Crystals that contain gold: formation energy and maximum atomic spin moment

This table covers formation energy and maximum atomic spin moment for 12 crystals that contain gold. The numbers come from calculations. They were run in VASP 6.6.1 with PBE+U. The mean atomic mass is not a calculated result. It follows from the formula.

```json
[
  {"crystal": "EuGaIn4Au", "structure": "Pnma", "mean atomic mass (u)": 125.4, "formation energy (eV/atom)": -0.300, "max. spin moment of an atom (μB)": 6.75},
  {"crystal": "Gd3Au7Pt4", "structure": "Pnnm", "mean atomic mass (u)": 187.9, "formation energy (eV/atom)": -0.563, "max. spin moment of an atom (μB)": 6.90},
  {"crystal": "Eu4Cd13Au9", "structure": "P-6m2", "mean atomic mass (u)": 147.8, "formation energy (eV/atom)": -0.406, "max. spin moment of an atom (μB)": 6.75},
  {"crystal": "Gd3Al2Au6", "structure": "Im-3m", "mean atomic mass (u)": 155.2, "formation energy (eV/atom)": -0.625, "max. spin moment of an atom (μB)": 7.00},
  {"crystal": "Cs2GdAu7", "structure": "Cmcm", "mean atomic mass (u)": 180.2, "formation energy (eV/atom)": -0.297, "max. spin moment of an atom (μB)": 6.91},
  {"crystal": "V3AuO8", "structure": "P2_1/m", "mean atomic mass (u)": 39.8, "formation energy (eV/atom)": -1.980, "max. spin moment of an atom (μB)": 0.00},
  {"crystal": "Hf2FeAuF11", "structure": "C2/m", "mean atomic mass (u)": 54.6, "formation energy (eV/atom)": -3.356, "max. spin moment of an atom (μB)": 3.80},
  {"crystal": "V2AgAuO4", "structure": "Ama2", "mean atomic mass (u)": 58.8, "formation energy (eV/atom)": -1.735, "max. spin moment of an atom (μB)": 1.89},
  {"crystal": "Ba4CrAuO6", "structure": "Cmcm", "mean atomic mass (u)": 74.5, "formation energy (eV/atom)": -2.417, "max. spin moment of an atom (μB)": 2.88},
  {"crystal": "GdAu4B", "structure": "P6/mmm", "mean atomic mass (u)": 159.3, "formation energy (eV/atom)": -0.169, "max. spin moment of an atom (μB)": 7.01},
  {"crystal": "GdZnCu4Au", "structure": "Pnma", "mean atomic mass (u)": 96.3, "formation energy (eV/atom)": -0.283, "max. spin moment of an atom (μB)": 6.92},
  {"crystal": "V3MnAu4O12", "structure": "Cm", "mean atomic mass (u)": 59.4, "formation energy (eV/atom)": -1.383, "max. spin moment of an atom (μB)": 4.25}
]
```

Among these crystals, GdAu4B has the largest maximum atomic spin moment. V3AuO8 has the smallest one. Compare the formation energy with the maximum atomic spin moment. Crystals with a higher formation energy mostly have a larger maximum atomic spin moment too. This is a tendency, not a rule. EuGaIn4Au and Gd3Al2Au6 break this trend. EuGaIn4Au has the higher formation energy of the two, -0.300 eV/atom against -0.625 eV/atom. Yet its maximum atomic spin moment is smaller: 6.75 μB against 7.00 μB. 4 of the crystals contain oxygen. Their mean maximum atomic spin moment is 2.25 μB. For the others it is 6.50 μB. These calculations do not show whether every crystal here can be made. Some exist only on paper.